Calculated band gap and effective electron mass of crystals that contain calcium

The following values of band gap and effective electron mass for 7 crystals that contain calcium are calculated, not measured. The calculations used rSCAN as implemented in Quantum ESPRESSO 7.5. These calculations start from structures that had already been relaxed with PBEsol.

| crystal | structure | band gap (eV) | electron mass (mₑ) |
|---|---|---|---|
| CaBrCl | P2/m | 5.392 | 0.65 |
| CaBr2 | rutile | 4.977 | 0.73 |
| CaBe2N2 | P-3m1 | 2.363 | 0.62 |
| Ca2PH | P3m1 | 1.750 | 1.14 |
| CaLiP | P-62m | 1.737 | 0.38 |
| Ba2CaWS6 | I4/m | 0.373 | 0.43 |
| SrCaPCl | P4/mmm | 0.344 | 0.21 |

The band gap and the effective electron mass tend to go up and down together across the table. Ca2PH and CaBrCl run against this trend. The effective electron mass of Ca2PH is larger (1.14 mₑ versus 0.65 mₑ), while its band gap is smaller (1.750 eV versus 5.392 eV). The effective electron mass is largest for Ca2PH, at 1.14 mₑ, and smallest for SrCaPCl, at 0.21 mₑ.